# Table of change in volume per atom and distance to the site's neighbours for point defects in crystals that contain aluminium

For 16 point defects in crystals that contain aluminium, the change in volume per atom and distance to the site's neighbours were calculated with SevenNet-l3i5+D3(BJ) in SevenNet 0.13.0 and are given in the table.

```
crystal      crystal structure                                                              defect  change in volume (%)  mean distance to neighbours (Å)
CaAl2O4                 P2_1/m                                          Bi-doped, cell of 28 atoms                  3.20                             2.62
AlBN2                       Cm                                          Hg-doped, cell of 36 atoms                  2.05                             2.17
AlClO                     Pmmn                                           F-doped, cell of 24 atoms                  1.96                             2.20
Al2AsP                     R3m  Pb-doped, −1% biaxial strain in the (0001) plane, cell of 28 atoms                  1.64                             2.66
Al5As4P                  I-4m2                                          Pb-doped, cell of 50 atoms                  1.64                             2.74
AlGaInAs3                 P3m1                                          Pb-doped, cell of 24 atoms                  1.26                             2.72
Al4Se3S                   P3m1                                          As-doped, cell of 32 atoms                  1.24                             2.42
Al2GaInN4                   Pm                                          Mg-doped, cell of 32 atoms                  1.15                             2.04
AlSb                     I-4m2                   6.25% Sn, −1.5% biaxial strain in the (001) plane                  1.03                             2.83
Al2In5P7                   R3m                                          Hg-doped, cell of 42 atoms                  0.85                             2.57
Al4In3As4P3                R3m                                          Si-doped, cell of 56 atoms                  0.42                             2.51
Al2Ga2P3N                   Pm                                                             8.33% S                  0.10                             2.37
LaAlO3                    Imma                                                              25% Ce                 -0.35                             2.68
Al5As3P2                   R3m                                          Zn-doped, cell of 30 atoms                 -0.42                             2.42
AlAs               zinc blende                                          Si-doped, cell of 32 atoms                 -0.51                             2.39
ScAlGaInO6                  R3                                          Si-doped, cell of 40 atoms                 -0.62                             1.85
```

Knowing the distance to the site's neighbours of a crystal in this table says little about its change in volume per atom. The largest change in volume per atom in the table belongs to Bi-doped CaAl2O4 (3.20 %), the smallest to Si-doped ScAlGaInO6 (-0.62 %).